For 18 crystals of space group P4/mmm, the table gives minimum optical phonon frequency and volume per atom. The values come from r2SCAN calculations run in the unnamed plane-wave code.

```
crystal	min. optical phonon at Γ (cm⁻¹)	volume per atom (Å³)
NbRhIr2	136.08	14.697
K2TaNbO6	-189.09	12.735
Sc2InN3	94.65	11.825
Ti2CuAg	102.34	15.444
La2MgCdAg4	-26.75	23.505
HfTiO4	-318.32	10.020
TaNb3	99.64	18.026
TiAgIr2	91.09	14.879
TiAlCu2	147.60	13.665
YScAl2N4	-287.67	11.091
Zr2CN	212.81	12.557
ZnCdSn2O4	-363.24	13.990
Sr2HfTiO6	-210.48	12.940
Al5Mo3	99.50	15.081
Al4Ni3Rh	137.94	12.163
TiNb3	97.04	17.765
TaAl2Ru3	95.55	14.170
LaSc2S4Cl	48.51	28.672
```

The minimum optical phonon frequency and the volume per atom of these crystals vary independently, as far as the table shows. A mean volume per atom of 11.824 Å³ holds for the 3 crystals that contain nitrogen, against 15.850 Å³ for the rest.

In the table, phonon frequencies below zero are imaginary frequencies written as negative numbers. Where they appear, the structure is not stable as given. Such calculations leave open whether all of these crystals can be made, since some exist only on paper.